### Calculated lattice parameter a and density for crystals of space group Pc that contain germanium

We take 7 crystals of space group Pc that contain germanium and compare their lattice parameter a and density, calculated with PET-OMAD-S using UPET. The formula alone gives the mean atomic mass. It does not depend on the calculations.

| crystal | a (Å) | density (g/cm³) | mean atomic mass (u) |
|---|---|---|---|
| Mg2GeSnN4 | 5.341 | 4.778 | 37.0 |
| Mg2SiGeN4 | 5.089 | 3.799 | 25.7 |
| PdPtSiGe | 7.167 | 10.876 | 100.6 |
| GeSeS | 6.173 | 4.055 | 61.2 |
| SiGeO4 | 5.048 | 2.987 | 27.5 |
| Zn2SiGeN4 | 5.106 | 5.534 | 35.9 |
| Fe2GeSeS2 | 5.696 | 6.440 | 54.6 |

The lattice parameter a spans from SiGeO4, at 5.048 Å, to PdPtSiGe, at 7.167 Å. On the whole, the crystals with a larger lattice parameter a are also the ones with a higher mean atomic mass. Take Mg2SiGeN4 and SiGeO4: the lattice parameter a is larger for Mg2SiGeN4 (5.089 Å against 5.048 Å), but the mean atomic mass is lower (25.7 u against 27.5 u). The mean lattice parameter a is 5.179 Å for the 3 crystals that contain nitrogen and 6.021 Å for all the others.